Each of the 9 crystals of two elements below is given with its mean nearest-neighbour distance and Young's modulus. These were calculated with WC in SIESTA.

```
crystal,mean nearest-neighbour distance (Å),Young's modulus (GPa)
InBi (zinc blende),2.9241,37
Al2In (CdI2 type),2.9137,20
CuAg3 (Cu3Au type),2.8034,110
NaGe2 (CdI2 type),2.7087,41
MoSi2 (I4/mmm),2.5991,431
In2S3 (R-3c),2.5717,65
MgCu2 (P6/mmm),2.5269,110
Si3Sn (P-4m2),2.4462,115
SiGe (zinc blende),2.4180,140
```

Where the mean nearest-neighbour distance is larger, the Young's modulus is mostly lower. MoSi2 and MgCu2 go against this. The mean nearest-neighbour distance of MoSi2 is larger, 2.5991 Å against 2.5269 Å. Yet its Young's modulus is higher, 431 GPa against 110 GPa. Of these crystals, InBi has the largest mean nearest-neighbour distance, at 2.9241 Å. SiGe has the smallest mean nearest-neighbour distance, at 2.4180 Å.